### Crystals that contain tungsten: volume per atom and density

Calculations with PBEsol+D4 in VASP 6.6.1 provided the volume per atom and density for the 8 crystals that contain tungsten in the following table.

| crystal | structure | volume per atom (Å³) | density (g/cm³) |
|---|---|---|---|
| WC | rock salt | 10.2 | 16.0 |
| WC | WC type | 10.2 | 15.9 |
| WC | Cmmm | 11.2 | 14.5 |
| WGe | rock salt | 16.4 | 13.0 |
| VWC2 | R-3m | 9.4 | 11.4 |
| WSi2 | P6_222 | 13.1 | 10.1 |
| WS2 | R3m | 16.9 | 8.1 |
| WS2 | P6_3/mmc | 17.0 | 8.1 |

On the whole, the volume per atom runs against the density, with a higher density usually accompanied by a smaller volume per atom. For WC (Cmmm) and VWC2, the tendency is reversed. Although WC (Cmmm) has the higher density (14.5 g/cm³ against 11.4 g/cm³), its volume per atom of 11.2 Å³ is larger than that of VWC2, 9.4 Å³. Density is mean atomic mass over volume per atom. For WC (Cmmm) the volume per atom is larger than for VWC2, but the mean atomic mass of 98 u against 65 u more than makes up for it, so WC (Cmmm) is denser. The 4 crystals that contain carbon have a mean density of 14.4 g/cm³, while the others average 9.8 g/cm³.